### Exercise: work function and density of states near the Fermi level of films with (100) faces

Each row of the table is one of 18 films with (100) faces. The columns give work function and density of states near the Fermi level, calculated with LDA and the program CP2K. All crystal structures had been optimized with PBEsol before the calculations.

```
crystal,crystal structure,film,work function (eV),DOS within 0.2 eV of the Fermi level (states/eV per atom)
LaCoSi(100),P4/nmm,8.0 Å,3.2,0.57
ZrTi5N6(100),C2/m,12.8 Å,3.4,0.41
CaSi(100),Cmcm,9.0 Å,3.5,0.55
Ti4CN(100),I-4m2,6.2 Å,3.6,0.76
YCu2(100),Imma,6.4 Å,4.0,0.74
Zr3Ga2(100),P4/mbm,3.6 Å,4.1,1.56
TiAl2(100),Cmmm,3.9 Å,4.2,0.81
Al6Cu(100),C2/m,11.2 Å,4.2,0.39
CaCo2P2(100),I4/mmm,7.6 Å,4.4,0.54
NiGe(100),Pnma,5.3 Å,4.4,0.66
TiSi2(100),Cmcm,7.0 Å,4.5,0.58
TiNiSi2(100),Pmn2_1,5.7 Å,4.6,0.72
Ni2SiGe(100),P2_1,4.6 Å,4.7,0.42
ZrCo2Si2(100),I4/mmm,5.6 Å,4.7,1.03
CoNiSiGe(100),P2_1,4.5 Å,4.8,0.73
VMoC(100),I-4m2,6.2 Å,4.8,0.90
CoNiSi4(100),C2/m,18.5 Å,5.0,0.20
MoSi2(100),I4/mmm,4.8 Å,5.1,0.84
```

Look at the column for the work function. Its largest entry, 5.1 eV, is that of MoSi2(100). Its smallest entry, 3.2 eV, is that of LaCoSi(100). We look for a trend between the density of states near the Fermi level and the work function. This table shows none. Of the crystals in the table, 5 contain nickel. Their average work function is 4.7 eV. For the remaining crystals the average is 4.1 eV.